Density and mean nearest-neighbour distance computed for a set of crystals of space group Imm2 that contain nitrogen

For 17 crystals of space group Imm2 that contain nitrogen, the density and mean nearest-neighbour distance were calculated with r2SCAN in VASP 6.6.1 and are given in the table. The mean atomic mass is given by the composition and needs no calculation.

| crystal | density (g/cm³) | mean atomic mass (u) | mean nearest-neighbour distance (Å) |
|---|---|---|---|
| ZrHf2W2N5 | 13.311 | 88.59 | 2.19 |
| TiVW2N2 | 11.872 | 82.42 | 2.08 |
| Ti2W2CN | 10.856 | 81.57 | 2.06 |
| Zr2Hf2NbC3N2 | 9.577 | 69.64 | 2.28 |
| VWN2 | 11.579 | 65.70 | 2.12 |
| TiWN2 | 10.947 | 64.93 | 2.13 |
| Ga2Sb3AsN4 | 5.987 | 63.57 | 2.08 |
| Hf2Ti2MoN5 | 9.790 | 61.87 | 2.16 |
| TiNb3N2 | 7.359 | 59.10 | 2.10 |
| TiTaVN3 | 9.168 | 53.63 | 2.10 |
| HfTi2CN2 | 8.277 | 52.37 | 2.15 |
| TiCr3N2 | 6.462 | 38.64 | 1.98 |
| Sc3AlInN5 | 5.172 | 34.67 | 2.18 |
| YSc3AlN5 | 4.617 | 32.08 | 2.19 |
| Ga2B3AsN4 | 5.312 | 30.28 | 1.79 |
| Al3PN2 | 2.964 | 23.32 | 1.97 |
| KNO2 | 1.929 | 21.28 | 1.64 |

The values of density span from 13.311 g/cm³ for ZrHf2W2N5 down to 1.929 g/cm³ for KNO2. Most crystals with a higher density also show a higher mean atomic mass. An exception appears when TiTaVN3 is compared with Ga2Sb3AsN4. With a density of 9.168 g/cm³ against 5.987 g/cm³, TiTaVN3 has the higher density, while its mean atomic mass (53.63 u) is lower than that of Ga2Sb3AsN4 (63.57 u). Ga2Sb3AsN4 is less dense than TiTaVN3 although its atoms are heavier. Density equals mean atomic mass over volume per atom. The volume per atom of Ga2Sb3AsN4 is 17.6 Å³, compared with 9.7 Å³ for TiTaVN3. This larger volume explains the lower density. Averaged over the 5 crystals that contain tungsten, the density is 11.713 g/cm³. The remaining crystals average 6.385 g/cm³.